# Calculated outward shift of the neighbours and maximum shift of a host atom for silicon vacancies

For 13 silicon vacancies, we calculated the outward shift of the neighbours and maximum shift of a host atom with PET-OMat-S, running UPET. Here is what came out.

```
crystal,crystal structure,defect,mean outward shift of neighbours (Å),max. shift of a host atom (Å)
Si,P6_3/mmc,"Si vacancy, cell of 47 atoms",-0.275,0.3
Si5Sn,P3m1,"Si vacancy (site 2 of 5), cell of 23 atoms",-0.189,0.5
Si11Ge,Cm,"Si vacancy (site 1 of 11), cell of 35 atoms",-0.153,0.2
SiGe,Amm2,"Si vacancy (next to 3 Ge and 1 Si), +1.5% biaxial strain in the (10-10) plane, cell of 31 atoms",-0.103,0.3
ZrSi5N8,I-4,"Si vacancy (site 1 of 2), cell of 27 atoms",-0.093,0.9
SiAs2,Pa-3,"Si vacancy, cell of 23 atoms",-0.071,0.1
W2MoSi6,Fmmm,"Si vacancy (next to 3 Mo, 5 Si and 2 W), cell of 26 atoms",0.010,0.1
LaMnSi2,Cmcm,"Si vacancy (3-fold site), cell of 31 atoms",0.018,0.1
FeSiAs,half-Heusler,"Si vacancy, cell of 23 atoms",0.071,0.1
Si3SnO8,Cmmm,"Si vacancy (site 1 of 2), cell of 23 atoms",0.164,0.3
SiC,P6_3mc,"Si vacancy (site 2 of 2), cell of 31 atoms",0.220,0.2
Si4SnC5,P3m1,"Si vacancy (site 4 of 4), cell of 29 atoms",0.244,0.3
Nb2Si3C5,Imm2,"Si vacancy (site 1 of 2), cell of 29 atoms",0.377,0.5
```

At the top end of the outward shift of the neighbours column is the Si vacancy in Nb2Si3C5 (0.377 Å), and at the bottom end is the Si vacancy in Si (−0.275 Å). Put side by side, the maximum shift of a host atom and outward shift of the neighbours values show no clear pattern.